# Computed elastic constant C44, elastic constant C33, elastic constant C12 and lattice parameter a for crystals of space group P31m

Calculations with PET-OMat-S, carried out in UPET, provide the elastic constant C44, elastic constant C33, elastic constant C12 and lattice parameter a of the 13 crystals of space group P31m listed below.

| crystal | C44 (GPa) | C33 (GPa) | C12 (GPa) | a (Å) |
|---|---|---|---|---|
| Hg3SeS2 | 13.3 | 78.3 | 37.8 | 7.460 |
| AlGa2In3Sb6 | 18.1 | 82.7 | 28.7 | 7.869 |
| MgCd5SeS5 | 15.5 | 84.0 | 43.1 | 7.288 |
| Zn3Cd3TeSe3S2 | 17.1 | 96.3 | 38.4 | 7.273 |
| Zn3Hg3TeSe3S2 | 17.1 | 97.3 | 37.5 | 7.300 |
| AlGa2In3As6 | 25.6 | 112.6 | 36.3 | 7.295 |
| AlGa2In3P6 | 32.2 | 146.3 | 46.0 | 7.006 |
| MgCd3Cu2O6 | 15.1 | 150.4 | 82.5 | 5.952 |
| Si5Sn | 41.3 | 168.1 | 46.2 | 6.907 |
| Al3Ga3As2PN3 | 40.8 | 220.4 | 54.2 | 6.223 |
| Al3GaB2P6 | 51.6 | 238.3 | 53.9 | 6.309 |
| Al6AsN5 | 88.2 | 306.3 | 110.2 | 5.682 |
| Al2Ga3InN6 | 91.1 | 333.2 | 107.2 | 5.623 |

The data indicate that elastic constant C33 and lattice parameter a tend to move in opposite directions. A higher elastic constant C33 is mostly accompanied by a smaller lattice parameter a. The tendency is not followed by Zn3Hg3TeSe3S2 and MgCd5SeS5. Here Zn3Hg3TeSe3S2 has the higher elastic constant C33, 97.3 GPa compared with 84.0 GPa, while its lattice parameter a of 7.300 Å is larger than the value of 7.288 Å for MgCd5SeS5.